## The density of states near the Fermi level, mean nearest-neighbour distance and formation energy of crystals of four elements

For this exercise, the density of states near the Fermi level, mean nearest-neighbour distance and formation energy of 16 crystals of four elements were calculated with PBEsol, using the unnamed code, and collected in the table below. It should be kept in mind that calculations like these do not show whether all of these crystals can be made. Some exist only on paper.

| crystal | DOS within 0.2 eV of the Fermi level (states/eV per atom) | mean nearest-neighbour distance (Å) | formation energy (eV/atom) |
|---|---|---|---|
| NbSn2SbO6 (Pmm2) | 0.2 | 2.029 | −1.5166 |
| Ba2ScRuO6 (Fm-3m) | 0.3 | 2.148 | −2.5737 |
| HfTiNbN3 (Imm2) | 0.4 | 2.158 | −1.6564 |
| VWPC (R3m) | 0.5 | 2.174 | −0.3883 |
| KSrHf2O6 (P4/mmm) | 0.6 | 2.226 | −2.9634 |
| ZrHf2MoN4 (P3m1) | 0.4 | 2.239 | −1.2295 |
| Ti2NiIrSi4 (Pm) | 0.5 | 2.389 | −0.5390 |
| Ni2Pd2SiGe (P-6m2) | 0.6 | 2.440 | −0.3601 |
| RbLiCuBr4 (I-4m2) | 0.4 | 2.582 | −1.0317 |
| InNiPdSb (Pmn2_1) | 0.3 | 2.582 | −0.3282 |
| Hf2V2SiGe (P4mm) | 0.4 | 2.588 | −0.7305 |
| TaAlCuAg (P4mm) | 0.3 | 2.632 | −0.0746 |
| ZnPdRuPb (P4mm) | 0.4 | 2.703 | 0.0348 |
| Y2AlRe2Sb (Amm2) | 0.7 | 2.716 | −0.2643 |
| Zr2V2ReW (C2/m) | 0.8 | 2.747 | −0.2386 |
| ZnAu2Sn2Pb (R3m) | 0.4 | 2.760 | −0.1232 |

The formation energy was highest for ZnPdRuPb and lowest for KSrHf2O6, with values of 0.0348 eV/atom and −2.9634 eV/atom. As a rule, though not without exceptions, the crystals with the larger mean nearest-neighbour distance were also those with the higher formation energy. For KSrHf2O6 compared with NbSn2SbO6, the tendency was reversed. The mean nearest-neighbour distance was 2.226 Å against 2.029 Å, while the formation energy was −2.9634 eV/atom against −1.5166 eV/atom, so KSrHf2O6 had the larger mean nearest-neighbour distance and still the lower formation energy. The crystals KSrHf2O6 and ZrHf2MoN4 had nearly the same mean nearest-neighbour distance, 2.226 Å and 2.239 Å, but clearly different formation energies, −2.9634 eV/atom and −1.2295 eV/atom. Taking only the 3 crystals that contain oxygen, we obtained a mean formation energy of −2.3512 eV/atom, compared with −0.5330 eV/atom for all others.